## Computed mean nearest-neighbour distance and effective electron mass, crystals that contain tin

For 13 crystals that contain tin, the table gives the mean nearest-neighbour distance and effective electron mass as calculated with r2SCAN in VASP 6.6.1.

```
crystal             mean nearest-neighbour distance (Å)  electron mass (mₑ)
GeSnO4 (C2)                                        1.79               0.480
SiGe4SnN8 (Pm)                                     1.82               0.267
GeSn2N4 (P2_1/m)                                   1.92               0.150
Si3SnC2 (P321)                                     1.92               0.389
Hf2GeSnO8 (Cmmm)                                   1.97               0.366
Cd4SiSnO8 (P2/m)                                   2.04               0.197
LaTiAlSnO6 (F-43m)                                 2.07               1.509
SrSnO3 (Pnma)                                      2.16               0.359
ScTaSn2O6 (Fm-3m)                                  2.17               0.267
NaLaSn2O6 (Fm-3m)                                  2.18               0.242
Si10GeSn (Cm)                                      2.37               0.263
TiSnSe4 (I-4)                                      2.43               0.622
SnPb4Te3S2 (R-3m)                                  3.12               0.208
```

For mean nearest-neighbour distance, the values run between 1.79 Å for GeSnO4 and 3.12 Å for SnPb4Te3S2. The mean nearest-neighbour distance does not follow the effective electron mass in any clear way here. The effective electron mass of SiGe4SnN8 (0.267 mₑ) is close to that of Si10GeSn (0.263 mₑ), while their mean nearest-neighbour distances differ clearly: 1.82 Å against 2.37 Å.